We begin with a table of 9 crystals of space group C2 and their band gaps. The values come from calculations with HSEsol, carried out in VASP. Before these calculations, the structures had been relaxed with another method, r2SCAN. The mean atomic mass in the table is not a result of the calculations. It follows directly from the formula.

| crystal | mean atomic mass (u) | band gap (eV) |
|---|---|---|
| TaNb3P4 | 72.9 | 0.00 |
| Al3Ga6In2SbP12 | 50.9 | 0.29 |
| In7As2P5 | 79.2 | 0.96 |
| CuAg5As2S8 | 63.1 | 1.35 |
| Y2ScIn3N6 | 54.3 | 2.29 |
| ZrTiFe2Pb2Bi2O12 | 63.8 | 2.49 |
| Ge4PbO9 | 45.8 | 5.24 |
| GeC3O8 | 19.7 | 6.44 |
| Si2GeO6 | 25.0 | 6.71 |

There is a tendency in the table for the mean atomic mass to be lower where the band gap is larger. We should not read too much into this tendency. For ZrTiFe2Pb2Bi2O12 the band gap is 2.49 eV and for Al3Ga6In2SbP12 it is 0.29 eV, so ZrTiFe2Pb2Bi2O12 has the larger band gap. Its mean atomic mass, however, is higher, at 63.8 u against 50.9 u. If we take the 3 crystals that contain germanium, their mean band gap is 6.13 eV. For the remaining crystals it is 1.23 eV.